In this section we turn to 7 crystals that contain nitrogen, whose effective hole mass, effective electron mass and band gap were calculated with TASK using GPAW and are set out in the table below. All structures had first been relaxed with PBE, and the present calculations were carried out on these relaxed structures.

```json
[
  {"crystal": "SrCN2 (R-3m)", "hole mass (mₑ)": 1.135, "electron mass (mₑ)": 0.83, "band gap (eV)": 5.81},
  {"crystal": "MgCN2 (R-3m)", "hole mass (mₑ)": 1.226, "electron mass (mₑ)": 1.06, "band gap (eV)": 5.26},
  {"crystal": "GaAlN2 (P3m1)", "hole mass (mₑ)": 0.766, "electron mass (mₑ)": 0.25, "band gap (eV)": 4.01},
  {"crystal": "GaAlN2 (P-4m2)", "hole mass (mₑ)": 0.532, "electron mass (mₑ)": 0.27, "band gap (eV)": 3.94},
  {"crystal": "Zr3Si3N8 (R3)", "hole mass (mₑ)": 1.698, "electron mass (mₑ)": 0.94, "band gap (eV)": 3.38},
  {"crystal": "ZnSiN2 (R3m)", "hole mass (mₑ)": 0.866, "electron mass (mₑ)": 0.26, "band gap (eV)": 1.63},
  {"crystal": "AlGa2In2N5 (C222_1)", "hole mass (mₑ)": 0.393, "electron mass (mₑ)": 0.17, "band gap (eV)": 1.51}
]
```

The largest effective hole mass in the table belongs to Zr3Si3N8 and the smallest to AlGa2In2N5, the two values being 1.698 mₑ and 0.393 mₑ. A tendency can be seen between the two properties, in that a larger effective hole mass usually comes with a larger effective electron mass. The tendency does not hold everywhere. Compared with GaAlN2 (P-4m2), GaAlN2 (P3m1) has the larger effective hole mass (0.766 mₑ against 0.532 mₑ) but an effective electron mass that is smaller, 0.25 mₑ against 0.27 mₑ. The 3 crystals that contain gallium have a mean effective hole mass of 0.564 mₑ, whereas the others average 1.231 mₑ.